This section reports calculated maximum shift of a host atom and defect formation energy for 11 boron interstitials. All values were obtained with MACE-MPA-0 as implemented in MACE.

| crystal | crystal structure | defect | max. shift of a host atom (Å) | defect formation energy (eV) |
|---|---|---|---|---|
| HfB2 | P6/mmm | B interstitial, cell of 25 atoms | 0.693 | 6.932 |
| WMoSi4 | Pmmn | B interstitial, cell of 25 atoms | 0.244 | 2.303 |
| NaIn2 | P6/mmm | B interstitial, cell of 37 atoms | 0.111 | 2.226 |
| TaNbN | P31m | B interstitial, cell of 28 atoms | 0.125 | -0.026 |
| HfZn2 | cubic Laves | B interstitial, cell of 25 atoms | 0.608 | 1.536 |
| Nb2CO | P-6m2 | B interstitial, cell of 37 atoms | 0.063 | -0.257 |
| PtSb | NiAs type | B interstitial, cell of 33 atoms | 1.090 | 2.325 |
| Be | hcp | B interstitial, cell of 73 atoms | 0.441 | 2.734 |
| Al4Cu3 | C2/m | B interstitial, cell of 36 atoms | 0.460 | 0.745 |
| LiZnPt6 | P4/mmm | B interstitial, cell of 33 atoms | 0.275 | 0.213 |
| Ti3Al8Mo | Imm2 | B interstitial, cell of 25 atoms | 0.108 | 0.156 |

As a rule, the crystals whose defect formation energy is higher are also those whose maximum shift of a host atom is larger. The tendency is not without exceptions. Not every pair follows the trend, however. The B interstitial in WMoSi4 has a higher defect formation energy than the B interstitial in Al4Cu3, with 2.303 eV compared with 0.745 eV, but its maximum shift of a host atom of 0.244 Å is smaller than the 0.460 Å of the B interstitial in Al4Cu3.

Only neutral defects are considered, and the energies refer to exchange of atoms with the pure elements.